Defect formation energy, maximum shift of a host atom, outward shift of the neighbours and density of states near the Fermi level of point defects in crystals that contain hafnium

The table below covers 15 point defects in crystals that contain hafnium and gives the defect formation energy, maximum shift of a host atom, outward shift of the neighbours and density of states near the Fermi level of each. r2SCAN calculations in the unnamed code supply every value.

```
crystal     crystal structure                                                                  defect  defect formation energy (eV)  max. shift of a host atom (Å)  mean outward shift of neighbours (Å)  DOS within 0.4 eV of the Fermi level (states/eV per atom)
HfNi2Si2               I4/mmm                                     Hf-on-Ni antisite, cell of 25 atoms                          2.82                          0.240                                  0.23                                                      0.415
Hf5C3N2                  R-3m                              Hf vacancy (next to 6 N), cell of 29 atoms                          2.44                          0.166                                  0.16                                                      0.089
ZrHfN2                     Pm                              Hf vacancy (site 1 of 3), cell of 23 atoms                          2.36                          0.128                                  0.12                                                      0.252
Hf3CN2                   Immm                              Hf vacancy (site 1 of 2), cell of 29 atoms                          3.45                          0.129                                  0.11                                                      0.199
HfMoCN                   P3m1                                            Hf vacancy, cell of 35 atoms                          2.54                          0.098                                  0.08                                                      0.300
ZrHfTi2N4                C2/m                                            Hf vacancy, cell of 31 atoms                          2.08                          0.162                                  0.08                                                      0.313
HfN                    I4/mmm  Hf vacancy, +0.75% biaxial strain in the (001) plane, cell of 31 atoms                         -2.06                          0.080                                  0.07                                                      0.282
Hf3Ti3C2N4                 Cm                      Hf vacancy (next to 3 C and 3 N), cell of 35 atoms                          4.65                          0.154                                  0.06                                                      0.236
ZrHfN                  Pmn2_1                                            Hf vacancy, cell of 23 atoms                          4.00                          0.131                                  0.05                                                      0.515
Hf2TiNb3N6               P3m1                               N vacancy (site 3 of 6), cell of 47 atoms                          3.22                          0.061                                  0.00                                                      0.348
HfWCN                    P3m1                                       C-on-N antisite, cell of 36 atoms                          1.91                          0.012                                  0.00                                                      0.384
HfTi7Si8                   Pm                              Si vacancy (site 1 of 8), cell of 31 atoms                          2.76                          0.118                                 -0.02                                                      0.487
HfWN2                   P-6m2                                      W-on-Hf antisite, cell of 36 atoms                          3.07                          0.056                                 -0.05                                                      0.224
Hf4Co7Ge6               Im-3m                                            Hf vacancy, cell of 33 atoms                          3.18                          0.156                                 -0.07                                                      0.422
Ba3HfPb2O9             P4/mmm                       Hf-on-Ba antisite (site 2 of 2), cell of 30 atoms                          4.88                          0.501                                 -0.33                                                      0.105
```

The Hf vacancy in Hf5C3N2 shows the lowest density of states near the Fermi level (0.089 states/eV per atom), while the Hf vacancy in ZrHfN shows the highest (0.515 states/eV per atom). The density of states near the Fermi level varies without any clear dependence on the outward shift of the neighbours.